Computed outward shift of the neighbours, maximum shift of a host atom and defect formation energy for point defects in crystals that contain silicon

We calculated the outward shift of the neighbours, maximum shift of a host atom and defect formation energy of 14 point defects in crystals that contain silicon. The method was PBE, and the runs were done in GPAW 26.7.0.

| crystal | crystal structure | defect | mean outward shift of neighbours (Å) | max. shift of a host atom (Å) | defect formation energy (eV) |
|---|---|---|---|---|---|
| SiGe | I-4m2 | Ge vacancy (next to 4 Si), cell of 29 atoms | -0.203 | 0.25 | 3.54 |
| MoSiC2 | P6_3mc | C-on-Si antisite, cell of 32 atoms | -0.233 | 0.30 | 3.44 |
| Ti4Si3Ge | Fmmm | Ti vacancy (site 2 of 2), cell of 31 atoms | -0.028 | 0.13 | 1.54 |
| Si11Ge5 | Pm | Ge vacancy (site 2 of 5), cell of 31 atoms | -0.113 | 0.32 | 2.48 |
| Si3GeC2 | C2 | C-on-Ge antisite, cell of 36 atoms | -0.314 | 0.37 | -1.63 |
| SiGe2SnO8 | Cmm2 | Sn-on-Ge antisite (site 1 of 2), cell of 24 atoms | 0.094 | 0.12 | 0.43 |
| VCoSi | half-Heusler | V-on-Co antisite, cell of 24 atoms | 0.050 | 0.08 | 4.14 |
| SiGePbC | R3m | C vacancy, cell of 27 atoms | -0.350 | 0.35 | -1.13 |
| Si3C | Fmm2 | C vacancy, cell of 31 atoms | -0.161 | 1.37 | 0.58 |
| Si2Ge | Cm | Ge vacancy (site 1 of 4), cell of 35 atoms | -0.192 | 0.29 | 3.02 |
| Si5Ge6Sn | P3m1 | Sn-on-Ge antisite (site 6 of 6), cell of 36 atoms | 0.129 | 0.13 | 0.34 |
| Co4Si3Ge | R3 | Si-on-Ge antisite, cell of 32 atoms | -0.027 | 0.04 | -0.91 |
| Si4Ge3 | Cm | Ge-on-Si antisite (site 4 of 8), cell of 28 atoms | 0.043 | 0.05 | -0.04 |
| SiGe2 | Imm2 | Ge vacancy (next to 4 Ge), cell of 29 atoms | -0.256 | 0.39 | 2.66 |

The C vacancy in Si3C has the largest maximum shift of a host atom here, 1.37 Å. The Si-on-Ge antisite in Co4Si3Ge has the smallest, 0.04 Å. The maximum shift of a host atom and the outward shift of the neighbours tend to go opposite ways. A larger maximum shift of a host atom usually comes with a smaller outward shift of the neighbours. There can be exceptions. Not every pair follows this. For the Sn-on-Ge antisite in Si5Ge6Sn, the maximum shift of a host atom is 0.13 Å, above the 0.04 Å of the Si-on-Ge antisite in Co4Si3Ge. But the outward shift of the neighbours of the Sn-on-Ge antisite in Si5Ge6Sn is 0.129 Å, which is larger than the -0.027 Å of the Si-on-Ge antisite in Co4Si3Ge. The Ge vacancy in Si11Ge5 and the Ge vacancy in SiGe are another case. Compare the maximum shift of a host atom first: 0.32 Å for the Ge vacancy in Si11Ge5 and 0.25 Å for the Ge vacancy in SiGe. So the Ge vacancy in Si11Ge5 has the larger maximum shift of a host atom. Now the outward shift of the neighbours: -0.113 Å for the Ge vacancy in Si11Ge5 and -0.203 Å for the Ge vacancy in SiGe. So the outward shift of the neighbours of the Ge vacancy in Si11Ge5 is larger, which goes against the tendency.

All defects are taken as neutral. The energies refer to atoms exchanged with the pure elements.